# Computed band gap, mean nearest-neighbour distance and formation energy across crystals that contain barium

Listed below are the band gap, mean nearest-neighbour distance and formation energy of 19 crystals that contain barium. The numbers come from calculations with PBEsol as the method and VASP 6.6.1 as the code. Mean atomic masses were worked out from the formulas and do not depend on the method of calculation.

```
crystal,structure,mean atomic mass (u),band gap (eV),mean nearest-neighbour distance (Å),formation energy (eV/atom)
BaNbIr6Si4,P6/mmm,124.7,0.0,2.5349,-0.42
BaSrPt2P2,P-3m1,112.8,0.0,2.6818,-1.07
Ba2Ag2SbP,P-6m2,107.2,0.0,2.9287,-0.73
BaZnAsI,Pmm2,101.1,0.0,2.8528,-0.76
Ba2Hf2P3Br3,P-6m2,96.4,0.0,2.7859,-1.25
BaSn2AsP,P4mm,96.1,0.0,2.7736,-0.28
Ba2CoHgO4,P4/mmm,74.8,0.0,2.1486,-1.71
Ba2HfTaO6,P4/mmm,73.0,0.0,2.2147,-3.26
BaPb2As2O8,P1,63.8,3.2,1.8857,-1.70
Ba2Sr2Zr2SnPbO12,P-4m2,57.5,2.3,2.2324,-2.73
Ba2LaVO6,C2/m,56.1,1.6,2.1080,-2.93
BaSrRhO4,I4mm,56.0,0.0,2.1558,-2.04
BaSrCaWO6,I-4,54.5,3.0,2.1074,-2.91
BaCaNb2O6,Amm2,45.9,0.0,2.1332,-2.94
Ba2SrTi3O9,Cmm2,43.3,1.8,2.0832,-3.24
Ba2PdH6,Cmce,43.0,1.3,2.0840,-0.52
BaSr2TiCrO8,R3m,41.6,1.5,1.8947,-2.80
BaCaTiO4,I4mm,41.3,1.8,2.1193,-3.08
BaMn4O8,R-3m,37.3,0.0,1.9730,-2.02
```

The largest mean nearest-neighbour distance in this set belongs to Ba2Ag2SbP (2.9287 Å) and the smallest to BaPb2As2O8 (1.8857 Å). The mean atomic mass and the mean nearest-neighbour distance move mostly in the same direction: a higher mean atomic mass usually goes with a larger mean nearest-neighbour distance. Compare BaPb2As2O8 with BaCaTiO4: although BaPb2As2O8 has the higher mean atomic mass, 63.8 u as opposed to 41.3 u, its mean nearest-neighbour distance (1.8857 Å) is smaller than that of BaCaTiO4 (2.1193 Å).